The table collects r2SCAN results from the unnamed code for the formation energy, volume per atom, band gap and density of 9 crystals of space group P-43m that contain tin.

| crystal | formation energy (eV/atom) | volume per atom (Å³) | band gap (eV) | density (g/cm³) |
|---|---|---|---|---|
| SnC7 | 1.35 | 8.085 | 1.61 | 5.206 |
| GeSn4C3 | 0.76 | 18.891 | 0.00 | 6.411 |
| Sn7C | 0.41 | 29.737 | 0.00 | 5.884 |
| Si5Sn3 | 0.15 | 25.259 | 0.69 | 4.080 |
| Si4Ge3Sn | 0.08 | 22.749 | 0.42 | 4.096 |
| Si3Ge4Sn | 0.06 | 22.991 | 0.50 | 4.455 |
| Zr4Ni3PdSn4 | -0.78 | 19.662 | 0.36 | 7.898 |
| Y4Pt4Ge3Sn | -1.03 | 22.566 | 0.00 | 9.030 |
| Y4Pt4GeSn3 | -1.10 | 23.644 | 0.00 | 9.158 |

In most cases, the crystal with the larger band gap has the lower density. The tendency does not hold for SnC7 and Si4Ge3Sn. With a band gap of 1.61 eV, SnC7 exceeds Si4Ge3Sn (0.42 eV) in this respect, but its density of 5.206 g/cm³ is higher than that of Si4Ge3Sn, which is 4.096 g/cm³. The mean band gap is 0.18 eV among the 5 crystals that contain germanium and 0.67 eV among the others.